Computed surface energy and mean nearest-neighbour distance for a set of films that contain manganese

We calculate the surface energy and mean nearest-neighbour distance of 14 films that contain manganese with MACE-MPA-0, using MACE, and collect the results in the table below.

```
crystal,crystal structure,film,surface energy (J/m²),mean nearest-neighbour distance (Å)
MnCdTe2(10-10),P-3m1,3.7 Å,0.25,2.863
MnW(010),Cmm2,8.5 Å,2.60,2.535
Ti2MnCo(110),P4/mmm,6.3 Å,2.29,2.528
MnCoNiPd(110),Pmm2,6.3 Å,1.53,2.487
MnFeGe4(100),I422,8.9 Å,1.12,2.470
MnFeNi2(100),I-4m2,7.1 Å,2.35,2.458
Nb2MnCrP2(100),Pmn2_1,5.3 Å,2.10,2.420
Mn2Co2SiGe(11-20),P-6m2,6.0 Å,1.75,2.397
NbMnP2(10-10),P-3m1,5.7 Å,1.37,2.381
MnSi(001),P2_13,8.9 Å,1.97,2.343
MnCoSi(001),Pnma,6.8 Å,2.21,2.318
Mn2B(101),I4/mcm,6.3 Å,2.87,2.060
NaMnF4(001),P2_1/c,8.4 Å,0.41,1.946
MnFeB2(100),Pmn2_1,5.9 Å,2.79,1.912
```

The mean nearest-neighbour distance goes up and down with no clear dependence on the surface energy. MnCdTe2(10-10) has the largest mean nearest-neighbour distance in the table, 2.863 Å, and MnFeB2(100) has the smallest, 1.912 Å.